Crystals that contain phosphorus: effective electron mass and band gap

The effective electron mass and band gap of 7 crystals that contain phosphorus follow. They were calculated with CP2K 2026.2, using optB88-vdW. The geometries come from an earlier relaxation with PBE. Mean atomic mass comes from the chemical formula alone, not from the calculations.

| crystal | structure | electron mass (mₑ) | band gap (eV) | mean atomic mass (u) |
|---|---|---|---|---|
| AlPO4 | P3_121 | 0.54 | 5.60 | 20.3 |
| Al4PN3 | Pm | 0.25 | 0.62 | 22.6 |
| Al2Ga2PN3 | Fmm2 | 0.22 | 1.16 | 33.3 |
| AlGaPN | I2_12_12_1 | 0.20 | 1.76 | 35.4 |
| K3GaP2 | C2/c | 0.33 | 1.16 | 41.5 |
| Al4In3As2P5 | Cm | 0.11 | 1.07 | 54.1 |
| Al6Sb2As3P | P3m1 | 0.14 | 0.41 | 55.1 |

The largest effective electron mass belongs to AlPO4, at 0.54 mₑ. The smallest effective electron mass belongs to Al4In3As2P5, at 0.11 mₑ. There is a negative tendency. Where the effective electron mass is larger, the mean atomic mass is mostly lower. Not every pair fits. For K3GaP2 the effective electron mass is 0.33 mₑ and the mean atomic mass is 41.5 u. For Al2Ga2PN3 they are 0.22 mₑ and 33.3 u. The mean atomic mass of K3GaP2 is higher, although its effective electron mass is larger.